We consider 15 crystals that contain aluminium. Their elastic constant C44 and density were calculated at the PBE level with VASP and are listed in the table. The column for the mean atomic mass is derived from the formula rather than from the calculations.

| crystal | C44 (GPa) | mean atomic mass (u) | density (g/cm³) |
|---|---|---|---|
| AlFe2W (Heusler) | 130 | 80.6 | 10.682 |
| AlIn5P6 (P3m1) | 29 | 65.6 | 4.282 |
| GaAlAs2 (P3m1) | 32 | 61.6 | 4.330 |
| NbAl (P4/mmm) | 104 | 59.9 | 5.923 |
| Al3SbAs2 (I-4m2) | 44 | 58.8 | 3.801 |
| Al2In (CdI2 type) | 1 | 56.3 | 4.587 |
| Al2CoRh (P4/mmm) | 124 | 54.0 | 7.112 |
| Al2CoRu (Heusler) | 122 | 53.5 | 7.029 |
| TiAlCu2 (P4/mmm) | 83 | 50.5 | 5.956 |
| AlGa4P5 (I-4) | 64 | 46.1 | 3.669 |
| InAlN2 (P4/mmm) | 169 | 42.5 | 6.392 |
| AlGaPN (P3m1) | 49 | 35.4 | 3.736 |
| CaAl2 (cubic Laves) | 43 | 31.3 | 2.428 |
| ScAlGaN3 (I4mm) | 188 | 30.6 | 5.055 |
| K2LiAlF6 (Fm-3m) | 41 | 22.6 | 2.960 |

In general, the elastic constant C44 is higher where the density is higher, with some exceptions. Al2In runs against this trend. Its density is higher than that of AlGa4P5 (4.587 g/cm³ against 3.669 g/cm³), yet its elastic constant C44 is lower (1 GPa against 64 GPa). Among these crystals, ScAlGaN3 has the highest elastic constant C44, 188 GPa, and Al2In the lowest, 1 GPa. A mean elastic constant C44 of 135 GPa is found for the 3 crystals that contain nitrogen, compared with 68 GPa for the rest.